Calculations with BLYP+D4 in the unnamed code give the band gap, density and mean nearest-neighbour distance shown here. The set holds 8 crystals that contain oxygen. Mean atomic mass needs no calculation. The formula alone gives it.

\begin{tabular}{lrrrrr}
\hline
crystal & structure & band gap (eV) & density (g/cm³) & mean nearest-neighbour distance (Å) & mean atomic mass (u) \\
\hline
SrBi2O6 & P-31m & 1.036 & 6.858 & 2.192 & 67 \\
SrBiSbO6 & P312 & 1.500 & 6.146 & 2.099 & 57 \\
SrSb2O6 & P-31m & 2.754 & 5.359 & 2.081 & 47 \\
LaAlO3 & cubic perovskite & 3.723 & 6.480 & 2.057 & 43 \\
SiO2 & rutile & 5.459 & 4.211 & 1.770 & 20 \\
SiO2 & C2 & 5.750 & 1.942 & 1.624 & 20 \\
SiO2 & P1 & 5.751 & 1.942 & 1.624 & 20 \\
SiO2 & I4\_1/amd & 6.202 & 3.846 & 1.769 & 20 \\
\hline
\end{tabular}

Look at mean atomic mass and mean nearest-neighbour distance side by side. A higher mean atomic mass usually comes with a larger mean nearest-neighbour distance.